## Calculated maximum atomic spin moment and formation energy for crystals that contain lutetium

Listed here are the maximum atomic spin moment and formation energy of 15 crystals that contain lutetium. All values were obtained from PBE calculations run in VASP.

| crystal | structure | max. spin moment of an atom (μB) | formation energy (eV/atom) |
|---|---|---|---|
| Lu3Cr6NiC2 | Cmcm | 1.98 | 0.008 |
| Lu5Fe2B7 | Cmmm | 0.00 | −0.128 |
| Lu6AlCo2 | Immm | 0.00 | −0.296 |
| LuMn6Ge6 | P6/mmm | 2.09 | −0.311 |
| Lu4Cr3Ga16 | P4/mmm | 2.71 | −0.314 |
| Lu4CoNi2 | P-3 | 0.00 | −0.356 |
| LuCr6Si6 | P6/mmm | 0.00 | −0.374 |
| LuMn2SiB | Cmcm | 1.09 | −0.414 |
| LuAlCo | Amm2 | 0.53 | −0.425 |
| Lu3Co6Si2 | Im-3m | 0.75 | −0.516 |
| Lu4Ni9As5 | R-3m | 0.00 | −0.557 |
| Lu2V3Ge4 | P2_1/c | 0.00 | −0.583 |
| Lu3Mn2Si3 | Cmcm | 2.48 | −0.647 |
| LuNiP2 | Cmmm | 0.00 | −0.823 |
| LuCo2P2 | I4/mmm | 0.01 | −0.952 |

The 3 crystals that contain manganese have a mean maximum atomic spin moment of 1.89 μB. For the remaining crystals it is 0.50 μB. In this set of crystals, maximum atomic spin moment and formation energy do not appear to be related in any clear way.